Surface energy, electron affinity and minimum direct gap computed for films with (110) faces that contain tellurium

For 9 films with (110) faces that contain tellurium, the surface energy, electron affinity and minimum direct gap were calculated with PBEsol in the unnamed code and are given in the table.

| crystal | crystal structure | film | surface energy (J/m²) | electron affinity (eV) | minimum direct gap (eV) |
|---|---|---|---|---|---|
| MgZnTe2(110) | I-42d | 11.1 Å | 0.347 | 3.4 | 2.09 |
| ZnTe(110) | zinc blende | 6.4 Å | 0.355 | 3.8 | 1.85 |
| MgHgTe2(110) | I-42d | 11.4 Å | 0.266 | 4.0 | 1.36 |
| CdTe(110) | zinc blende | 11.5 Å | 0.276 | 3.9 | 1.30 |
| HgZnTe2(110) | I-42d | 8.9 Å | 0.245 | 3.9 | 1.14 |
| Pb5Te4Se(110) | I4/mmm | 12.8 Å | 0.163 | 3.7 | 0.88 |
| HgTe(110) | zinc blende | 9.3 Å | 0.172 | 4.3 | 0.62 |
| PtSnTe4(110) | Imma | 5.7 Å | 0.295 | 4.4 | 0.52 |
| ReMoTe2S2(110) | Imm2 | 10.1 Å | 0.588 | 4.6 | 0.31 |

The electron affinity mostly decreases as the minimum direct gap increases. MgHgTe2(110) does not follow this tendency. Compared with Pb5Te4Se(110), it has the larger minimum direct gap (1.36 eV against 0.88 eV), but the larger electron affinity (4.0 eV against 3.7 eV).

The 3 crystals that contain zinc have a mean minimum direct gap of 1.69 eV, the others one of 0.83 eV. The largest minimum direct gap in the table is found for MgZnTe2(110) (2.09 eV), the smallest for ReMoTe2S2(110) (0.31 eV).